The ionisation energy and minimum direct gap of single layers

The following table holds the ionisation energy and minimum direct gap of 10 single layers. Each value was obtained from an LDA calculation in GPAW. A separate relaxation with rev-vdW-DF2 supplied the crystal structures.

| crystal | ionisation energy (eV) | minimum direct gap (eV) |
|---|---|---|
| TiGeO3 | 5.9 | 2.1 |
| BN | 6.1 | 4.5 |
| HfSnO3 | 5.6 | 3.7 |
| PtSe2 | 5.9 | 1.5 |
| WO2 | 6.7 | 1.9 |
| TlF | 6.0 | 3.5 |
| GeSnPCl | 5.7 | 1.4 |
| BAs | 5.1 | 0.8 |
| BSb | 4.8 | 0.3 |
| MoSe2 | 5.6 | 1.5 |

Where the minimum direct gap is larger, the ionisation energy is usually higher too. HfSnO3 and PtSe2 form an exception. The minimum direct gap of HfSnO3 (3.7 eV) is larger than that of PtSe2 (1.5 eV). Even so, the ionisation energy of HfSnO3 (5.6 eV) is lower than that of PtSe2 (5.9 eV). For the 3 crystals that contain boron, the mean ionisation energy is 5.3 eV. It is 5.9 eV for all other crystals.